**Table of net spin moment per atom, density of states near the Fermi level and work function for films with (110) faces**

For each of 11 films with (110) faces, the table gives net spin moment per atom, density of states near the Fermi level and work function. The values come from calculations with LDA, carried out in VASP 6.6.1. The calculations used structures previously relaxed with PBEsol.

```
crystal        crystal structure   film  net moment per atom (μB)  DOS within 0.2 eV of the Fermi level (states/eV per atom)  work function (eV)
AlCoCu(110)         half-Heusler  5.8 Å                       0.2                                                      1.075               4.890
Al2CoRu(110)              P4/mmm  6.2 Å                       0.1                                                      1.065               5.052
Fe2PdPt(110)                Pmmm  8.7 Å                       1.6                                                      1.004               5.313
MnRh2Sn(110)             Heusler  8.8 Å                       1.1                                                      0.617               4.873
Mn2FeNi(110)                P4mm  3.5 Å                       2.6                                                      1.382               4.770
CoNi(110)                 P4/mmm  5.1 Å                       1.2                                                      1.680               5.168
MnCdCoSi(110)               P4mm  3.9 Å                       0.9                                                      1.206               4.834
VCo2Sn(110)              Heusler  8.4 Å                       0.2                                                      1.081               4.758
FePt(110)                 P4/mmm  9.5 Å                       1.6                                                      0.954               5.291
VFe(110)               CsCl type  8.0 Å                       0.0                                                      1.165               4.758
FeNi2Pt(110)                Pmmm  8.4 Å                       1.1                                                      1.204               5.509
```

A relation between work function and density of states near the Fermi level cannot be made out from these values. The 3 crystals that contain nickel have a mean density of states near the Fermi level of 1.422 states/eV per atom, the remaining ones a mean of 1.021 states/eV per atom.